The table lists the Fermi velocity and volume per atom of 15 crystals that contain platinum, calculated with PBE in VASP 6.6.1.

| crystal | mean Fermi velocity (×10⁵ m/s) | volume per atom (Å³) |
|---|---|---|
| Ni3Pt (Cmmm) | 2.4 | 12.3 |
| CoNi2Pt (P2/m) | 2.5 | 12.3 |
| CoCuAuPt (Pmm2) | 2.8 | 14.3 |
| TiCoPtRu (Pmmm) | 3.3 | 13.7 |
| MnPdPtRu (Pmmm) | 3.3 | 14.4 |
| Pt2Os (Immm) | 3.4 | 15.1 |
| Fe2PdPt (P4mm) | 3.6 | 13.9 |
| NiPtW2 (C2/m) | 4.4 | 14.8 |
| TiZnPt2 (Heusler) | 4.5 | 15.3 |
| TiHgPt2 (Heusler) | 4.5 | 17.0 |
| AgPt (P4/mmm) | 5.6 | 16.5 |
| CuPt (WC type) | 7.4 | 14.0 |
| AgPt (WC type) | 8.3 | 16.5 |
| GaCuPt (half-Heusler) | 8.8 | 16.2 |
| AuPdPtSn (F-43m) | 9.0 | 17.5 |

The table shows a tendency for the Fermi velocity to increase along with the volume per atom. The tendency does not hold between Pt2Os and CuPt: the volume per atom is 15.1 Å³ for Pt2Os and 14.0 Å³ for CuPt, but the Fermi velocity is 3.4 ×10⁵ m/s for Pt2Os and 7.4 ×10⁵ m/s for CuPt, so Pt2Os has the lower Fermi velocity.